The table below lists the distance to the site's neighbours and change in volume per atom of 6 niobium-doped crystals that contain vanadium, all calculated with SevenNet-0 in SevenNet 0.13.0.

```
crystal  crystal structure                                                              defect  mean distance to neighbours (Å)  change in volume (%)
Mg2VO4              spinel                                          Nb-doped, cell of 28 atoms                            1.880                   2.4
VWN2                  Imm2                                          Nb-doped, cell of 32 atoms                            2.210                   1.6
V3Co                 Pm-3n                                          Nb-doped, cell of 32 atoms                            2.746                   1.3
VAlC2                 P3m1  Nb-doped, +2% biaxial strain in the (0001) plane, cell of 32 atoms                            2.133                   1.1
ZrHfV4               F-43m                                          Nb-doped, cell of 24 atoms                            3.041                  -1.0
ZrV2           cubic Laves                                          Nb-doped, cell of 24 atoms                            3.039                  -1.2
```

Reading down the distance to the site's neighbours column, Nb-doped ZrHfV4 has the largest value at 3.041 Å, and Nb-doped Mg2VO4 has the smallest at 1.880 Å. In most rows, the change in volume per atom is smaller when the distance to the site's neighbours is larger. This is a tendency rather than a strict rule. A departure from this is found for Nb-doped VWN2 and Nb-doped VAlC2. Although the distance to the site's neighbours of Nb-doped VWN2 is larger (2.210 Å versus 2.133 Å), its change in volume per atom is larger (1.6 % versus 1.1 %).